## Density of states near the Fermi level and lattice parameter a across a set of crystals with the antifluorite structure

The entries of the following table give the density of states near the Fermi level and lattice parameter a of 7 crystals with the antifluorite structure, as computed with r2SCAN in GPAW.

| crystal | DOS within 0.2 eV of the Fermi level (states/eV per atom) | a (Å) |
|---|---|---|
| In2Bi | 0.72 | 7.44 |
| Li2Sn | 0.64 | 6.56 |
| Si2Sn | 0.54 | 6.51 |
| Mg2Cd | 0.47 | 6.70 |
| Co2P | 0.46 | 5.12 |
| In2Cu | 0.32 | 6.29 |
| Be2Si | 0.13 | 5.29 |

Of the crystals listed, In2Bi has the largest lattice parameter a (7.44 Å), while the smallest lattice parameter a belongs to Co2P (5.12 Å). On the whole, the lattice parameter a follows the density of states near the Fermi level, with crystals of higher density of states near the Fermi level mostly showing a larger lattice parameter a. A counterexample is provided by Li2Sn, whose density of states near the Fermi level of 0.64 states/eV per atom is higher than the 0.47 states/eV per atom of Mg2Cd, while its lattice parameter a of 6.56 Å is smaller than that of Mg2Cd, which is 6.70 Å.